**Data memo: surface energy and minimum direct gap of films with (001) faces**

Calculations with PBE in FLEUR gave the surface energy and minimum direct gap shown below for 10 films with (001) faces.

| crystal | crystal structure | film | surface energy (J/m²) | minimum direct gap (eV) |
|---|---|---|---|---|
| PbS(001) | rock salt | 9.0 Å | 0.23 | 1.010 |
| PbSe(001) | rock salt | 12.4 Å | 0.15 | 1.044 |
| PbTe(001) | rock salt | 13.1 Å | 0.14 | 1.151 |
| BaS(001) | rock salt | 16.1 Å | 0.31 | 2.132 |
| AgCl(001) | rock salt | 16.8 Å | 0.12 | 2.225 |
| NaLuO2(001) | I4_1/amd | 10.1 Å | 0.74 | 2.876 |
| MgO(001) | rock salt | 6.4 Å | 0.88 | 3.492 |
| RbF(001) | rock salt | 14.4 Å | 0.15 | 5.082 |
| KF(001) | rock salt | 10.8 Å | 0.18 | 5.368 |
| NaF(001) | rock salt | 4.7 Å | 0.27 | 5.577 |

The data give no clear link between the minimum direct gap and the surface energy. Of all entries, MgO(001) has the highest surface energy (0.88 J/m²). The lowest belongs to AgCl(001) (0.12 J/m²).